# Computed lattice parameter c and effective hole mass across crystals of space group I-42d that contain selenium

The table below lists the calculated lattice parameter c and effective hole mass of 6 crystals of space group I-42d that contain selenium. All values were obtained with PBE in VASP 6.6.1.

\begin{tabular}{lrr}
\hline
crystal & c (Å) & hole mass (mₑ) \\
\hline
ZnBeSe2 & 10.7885 & 0.3 \\
SnSe2 & 10.4695 & 0.5 \\
GeSe2 & 9.6528 & 0.5 \\
AlAgSe2 & 11.1248 & 0.4 \\
KInSe2 & 9.6353 & 0.7 \\
AlCuSe2 & 11.1582 & 0.3 \\
\hline
\end{tabular}

When the crystals are compared pairwise, the one with the larger effective hole mass mostly has the smaller lattice parameter c. Not every pair follows the rule. For AlAgSe2 the effective hole mass is 0.4 mₑ and for ZnBeSe2 it is 0.3 mₑ, yet the lattice parameter c of AlAgSe2 (11.1248 Å) is larger than that of ZnBeSe2 (10.7885 Å).